Listed below are the maximum shift of a host atom and outward shift of the neighbours of 14 point defects in crystals that contain germanium. All values were calculated with Tersoff using LAMMPS.

```
crystal  crystal structure                                                                        defect  max. shift of a host atom (Å)  mean outward shift of neighbours (Å)
Ge                P6_3/mmc                                                  Ge vacancy, cell of 35 atoms                          0.112                                  0.11
Si11Ge                Pmm2                                    Si vacancy (site 5 of 7), cell of 23 atoms                          0.259                                  0.20
SiGe7                P-43m                                   Ge vacancy (next to 4 Ge), cell of 63 atoms                          0.117                                  0.12
Si3Ge5                  Cm                             Ge-on-Si antisite (site 1 of 6), cell of 32 atoms                          0.039                                  0.03
Si15Ge                Amm2                                    Si vacancy (site 4 of 8), cell of 31 atoms                          0.213                                  0.20
Si3Ge                 Cmcm  Si-on-Ge antisite, +2.4% biaxial strain in the (010) plane, cell of 32 atoms                          0.037                                 −0.03
SiGe3                  R3m                   Si-on-Ge antisite (next to 3 Ge and 1 Si), cell of 28 atoms                          0.034                                 −0.03
Si2Ge                 P3m1                             Si-on-Ge antisite (site 2 of 4), cell of 36 atoms                          0.035                                 −0.03
SiGe6                 C2/m                                    Ge vacancy (site 1 of 6), cell of 41 atoms                          0.200                                  0.13
SiGe                 P-6m2                                   Ge vacancy (next to 4 Ge), cell of 31 atoms                          0.092                                  0.06
Si2Ge3                 R3m                                    Si vacancy (site 2 of 4), cell of 29 atoms                          0.166                                  0.16
Si7Ge                  R3m                                    Si vacancy (site 3 of 7), cell of 31 atoms                          0.230                                  0.12
Si5Ge3                 R3m                             Si-on-Ge antisite (site 3 of 3), cell of 32 atoms                          0.037                                 −0.03
SiGe2                 C2/m                                    Ge vacancy (site 2 of 4), cell of 23 atoms                          0.145                                  0.10
```

The Si vacancy in Si11Ge has the largest maximum shift of a host atom of the table, 0.259 Å, and the Si-on-Ge antisite in SiGe3 the smallest, 0.034 Å. Where the maximum shift of a host atom is larger, the outward shift of the neighbours is usually larger too. The Si vacancy in Si7Ge does not follow this tendency. Compared with the Si vacancy in Si2Ge3, it has the larger maximum shift of a host atom (0.230 Å against 0.166 Å), but the smaller outward shift of the neighbours (0.12 Å against 0.16 Å).